Calculated shear modulus and maximum zone-centre phonon frequency without LO shift of 9 crystals of space group Pmmm that contain germanium. Method PET-OMat-S, program UPET.

```
crystal,shear modulus (GPa),"max. phonon at Γ, no LO shift (cm⁻¹)"
Cr3GeO8,81.70,744.1
ZrTiSiGe,28.93,360.8
TiNbSiGe,52.39,357.7
TiTaSiGe,54.08,354.1
Ta2SiGe,72.97,334.4
HfNbSiGe,48.00,332.7
Hf2TaNbGe4,39.68,250.9
Rb2Ge2I3Cl3,10.53,145.1
CsGeI2Cl,8.73,130.7
```

Mostly, a crystal with a higher maximum zone-centre phonon frequency without LO shift also has a higher shear modulus. ZrTiSiGe and Ta2SiGe go against this. ZrTiSiGe has the higher maximum zone-centre phonon frequency without LO shift (360.8 cm⁻¹ against 334.4 cm⁻¹) but a lower shear modulus (28.93 GPa against 72.97 GPa). Cr3GeO8 tops the table in shear modulus with 81.70 GPa, and CsGeI2Cl comes last with 8.73 GPa.